### Distance to the site's neighbours and change in volume per atom of lead-doped crystals that contain sulfur

This brief covers 14 lead-doped crystals that contain sulfur. For each, it gives distance to the site's neighbours and change in volume per atom. The values come from MACE-MPA-0+D3(BJ) calculations run in MACE 0.3.16.

| crystal | crystal structure | defect | mean distance to neighbours (Å) | change in volume (%) |
|---|---|---|---|---|
| LiGaS2 | R3m | Pb-doped, cell of 28 atoms | 2.76 | 4.84 |
| BaYCuS3 | Cmcm | Pb-doped, cell of 36 atoms | 2.74 | 3.08 |
| Sc2S3 | Fddd | Pb-doped, cell of 40 atoms | 2.74 | 2.88 |
| Zn2AlCuS4 | I-42m | Pb-doped, cell of 40 atoms | 2.66 | 2.59 |
| Sb2AsS2 | C2/m | Pb-doped, cell of 30 atoms | 2.93 | 1.71 |
| GaInSeS | P3m1 | Pb-doped, cell of 32 atoms | 2.68 | 1.52 |
| Al4Se3S | P3m1 | Pb-doped, +3% biaxial strain in the (0001) plane, cell of 32 atoms | 2.73 | 1.20 |
| Ga3InTeS3 | P3m1 | Pb-doped, cell of 32 atoms | 2.94 | 0.81 |
| Bi2Sb2Te5S | Cm | Pb-doped, cell of 30 atoms | 3.18 | 0.67 |
| GaIn3S4 | P3m1 | Pb-doped, cell of 32 atoms | 2.69 | 0.59 |
| Hf2SnSe3S3 | P3m1 | Pb-doped, cell of 36 atoms | 2.68 | 0.58 |
| In6Te3Se2S | P3m1 | Pb-doped, cell of 48 atoms | 2.81 | 0.45 |
| GaIn3Se3S | P3m1 | Pb-doped, +3% biaxial strain in the (0001) plane, cell of 32 atoms | 2.79 | 0.14 |
| Sb2SeSI2 | P2_1/m | Pb-doped, cell of 24 atoms | 2.92 | -0.07 |

No clear trend links the change in volume per atom to the distance to the site's neighbours here. At the top of the distance to the site's neighbours range is Pb-doped Bi2Sb2Te5S, with 3.18 Å. At the bottom is Pb-doped Zn2AlCuS4, with 2.66 Å.